**Notes on films with (11-20) faces: density of states near the Fermi level and work function**

This table lists the density of states near the Fermi level and work function of 14 films with (11-20) faces. All values were calculated with PBE+rVV10L in VASP. The crystal structures were relaxed beforehand with a different method, PBEsol.

| crystal | crystal structure | film | DOS within 0.2 eV of the Fermi level (states/eV per atom) | work function (eV) |
|---|---|---|---|---|
| BeGeAs2(11-20) | R3m | 5.7 Å | 0.27 | 5.34 |
| PtTeS(11-20) | P3m1 | 7.7 Å | 0.72 | 5.09 |
| LiNiSeS(11-20) | P3m1 | 6.9 Å | 0.52 | 4.88 |
| CoPd(11-20) | WC type | 9.3 Å | 1.23 | 4.60 |
| WN(11-20) | WC type | 9.9 Å | 0.46 | 4.54 |
| HfTi2(11-20) | P-6m2 | 11.6 Å | 1.44 | 4.45 |
| Y5Hf2B14(11-20) | – | 12 Å, Hf at the surface | 0.46 | 4.20 |
| NbN(11-20) | WC type | 8.8 Å | 0.55 | 4.19 |
| Nb2CS(11-20) | P6_3/mmc | 8.2 Å | 0.54 | 4.09 |
| Ni2BiAs(11-20) | P-6m2 | 3.8 Å | 0.58 | 4.08 |
| Y5Sc2B14(11-20) | – | 12 Å, Sc at the surface | 0.36 | 3.65 |
| Lu2Y5B14(11-20) | – | 12 Å, Lu at the surface | 0.36 | 3.41 |
| Ti2C(11-20) | R-3m | 6.1 Å | 1.24 | 3.24 |
| YB2(11-20) | – | 12 Å, Y at the surface | 0.37 | 3.03 |

The work function spans a range from 3.03 eV for YB2(11-20) to 5.34 eV for BeGeAs2(11-20). Knowing the work function of a crystal in this table does not tell you much about its density of states near the Fermi level. A similar work function does not mean a similar density of states near the Fermi level. CoPd(11-20) and WN(11-20) show this: 4.60 eV and 4.54 eV for the work function, but 1.23 states/eV per atom and 0.46 states/eV per atom for the density of states near the Fermi level. Among the crystals that contain yttrium, 4 in all, the mean work function is 3.57 eV. Among the others it is 4.45 eV.